**Table: minimum direct gaps for crystals that contain sulfur**

Below are calculated minimum direct gaps for 11 crystals that contain sulfur. The method throughout is PBE0, and the code is VASP. The crystal structures were relaxed beforehand with PBE, not with the method used for these values. The mean atomic mass is not a calculated result. It follows directly from the formula.

| crystal | minimum direct gap (eV) | mean atomic mass (u) |
|---|---|---|
| Sc2S3 (C2/m) | 3.3 | 37 |
| Pb2TeS (P-4m2) | 1.8 | 144 |
| Zn3GeTeSe2S (Pm) | 2.9 | 73 |
| Zn2Hg2SeS3 (P3m1) | 1.2 | 88 |
| Na2S (P6_3/mmc) | 3.4 | 26 |
| Hg3SeS2 (P3m1) | 0.6 | 124 |
| Cu2BiSbS4 (P2_1/m) | 2.2 | 73 |
| Hg4TeSe2S (P3m1) | 0.7 | 140 |
| Zn4TeSe2S (P3m1) | 2.0 | 72 |
| NbAg3S4 (P-43m) | 3.6 | 68 |
| SnSO5 (Pnma) | 2.6 | 33 |

The largest minimum direct gap belongs to NbAg3S4, with 3.6 eV, and the smallest minimum direct gap to Hg3SeS2, with 0.6 eV. The mean atomic mass and the minimum direct gap mostly move in opposite directions here, with a few crystals out of step. An exception to watch for is Pb2TeS. Its mean atomic mass of 144 u is above the 124 u of Hg3SeS2, and still its minimum direct gap (1.8 eV) is larger than that of Hg3SeS2 (0.6 eV). If we take only the 3 crystals that contain mercury, the minimum direct gap averages 0.8 eV. Over the remaining crystals it averages 2.7 eV.